We calculated band gap and electron affinity for 8 sheets that contain sulfur with PBE, using GPAW 26.7.0. The table gives the results. All structures had been relaxed with PBE+D3(BJ) before these calculations.

| crystal | form | band gap (eV) | electron affinity (eV) |
|---|---|---|---|
| HfSnS4 | 2 layers | 0.23 | 6.31 |
| Hf3TiSe7S | 2 layers | 0.31 | 5.23 |
| ZrS2 | turned 180°, S over S | 0.83 | 5.53 |
| PtSnS4 | 3 layers | 1.06 | 4.91 |
| ZrHf2S6 | 2 layers | 1.07 | 5.27 |
| WS2 | 3 layers | 1.14 | 4.01 |
| PtS2 | parallel, S over S | 1.33 | 4.70 |
| Cu2WS4 | 2 layers | 1.52 | 4.18 |

The electron affinity and the band gap largely run against each other: a larger electron affinity usually comes with a smaller band gap. The trend does not hold for ZrS2 and Hf3TiSe7S. With 5.53 eV against 5.23 eV, the electron affinity of ZrS2 is larger, while its band gap, 0.83 eV against 0.31 eV, is larger.

Separating the 3 crystals that contain hafnium gives a mean band gap of 0.54 eV for them and 1.18 eV for the rest. The electron affinity of Hf3TiSe7S (5.23 eV) is close to that of ZrHf2S6 (5.27 eV), yet their band gap differs clearly, 0.31 eV against 1.07 eV.